Calculated distance to the site's neighbours, maximum atomic spin moment and change in volume per atom for point defects in crystals that contain oxygen

PBEsol calculations in the unnamed code gave the distance to the site's neighbours, maximum atomic spin moment and change in volume per atom listed here for 8 point defects in crystals that contain oxygen.

```
crystal    crystal structure                      defect  mean distance to neighbours (Å)  max. spin moment of an atom (μB)  change in volume (%)
Bi2SeO2               I4/mmm  Gd-doped, cell of 25 atoms                             2.30                             6.782                  −0.5
SrTiO3                I4/mcm  Gd-doped, cell of 40 atoms                             2.15                             6.491                   3.9
BiFeO3                   R3c   K-doped, cell of 40 atoms                             2.67                             3.347                  −1.5
WO3                   P4/ncc                      25% Er                             2.10                             3.122                   7.9
LaAlO3                  R-3c  Er-doped, cell of 40 atoms                             2.64                             2.815                  −0.8
LaNbO4                I4_1/a                      10% Ce                             2.46                             0.893                  −0.3
Al2O3                   Pbcn  Cd-doped, cell of 40 atoms                             2.17                             0.175                   3.0
Li2TaNbO6                 R3  Zr-doped, cell of 40 atoms                             2.08                             0.087                   1.2
```

At the top of the range in distance to the site's neighbours stood K-doped BiFeO3 with 2.67 Å, and at the bottom Zr-doped Li2TaNbO6 with 2.08 Å. On the whole, a larger distance to the site's neighbours went with a smaller change in volume per atom in this table. The comparison of Gd-doped SrTiO3 with Zr-doped Li2TaNbO6 ran the other way. With 2.15 Å against 2.08 Å, Gd-doped SrTiO3 had the larger distance to the site's neighbours, yet its change in volume per atom of 3.9 % was larger than the 1.2 % of Zr-doped Li2TaNbO6. A similar distance to the site's neighbours (2.10 Å for WO3 with 25% Er, 2.08 Å for Zr-doped Li2TaNbO6) did not mean a similar change in volume per atom, which came out as 7.9 % and 1.2 %.